# Values of change in volume per atom and distance to the site's neighbours in point defects in crystals that contain tin

The following table gives calculated change in volume per atom and distance to the site's neighbours for 12 point defects in crystals that contain tin. The calculations used MACE-MPA-0 as implemented in MACE.

| crystal | crystal structure | defect | change in volume (%) | mean distance to neighbours (Å) |
|---|---|---|---|---|
| Sn | I4_1/amd | 3.12% Al | -1.23 | 2.9744 |
| Pt3Sn | Cmmm | Bi-doped, −1.5% biaxial strain in the (110) plane, cell of 32 atoms | 1.23 | 2.9293 |
| Nb3Sn | Pm-3n | 12.5% As | -1.19 | 2.9190 |
| SiSn | R3m | Bi-doped, cell of 30 atoms | 2.33 | 2.8291 |
| Si2GeSn | P3m1 | 12.5% In | 2.86 | 2.7140 |
| Ba3SnO | Pm-3m | N-doped, cell of 40 atoms | 0.59 | 2.6938 |
| Ge2Sn | P3m1 | P-doped, cell of 24 atoms | -0.47 | 2.5320 |
| Si5Sn3 | P3m1 | B-doped, cell of 32 atoms | -2.53 | 2.2692 |
| HfSnO4 | Cmmm | 25% N, −0.8% biaxial strain in the (010) plane | 1.21 | 2.0614 |
| Ca2SnO4 | Pbam | V-doped, cell of 28 atoms | -2.11 | 2.0251 |
| Si3SnO8 | C2/m | Al-doped, cell of 36 atoms | 0.71 | 1.9195 |
| Mg2SiSnN4 | I-4 | Al-doped, cell of 32 atoms | 1.22 | 1.8963 |

The distance to the site's neighbours ranges from 1.8963 Å for Al-doped Mg2SiSnN4 to 2.9744 Å for Sn with 3.12% Al. The distance to the site's neighbours does not follow the change in volume per atom in any evident manner here. A close match in change in volume per atom between Bi-doped Pt3Sn (1.23 %) and Al-doped Mg2SiSnN4 (1.22 %) does not extend to the distance to the site's neighbours, which is 2.9293 Å and 1.8963 Å respectively.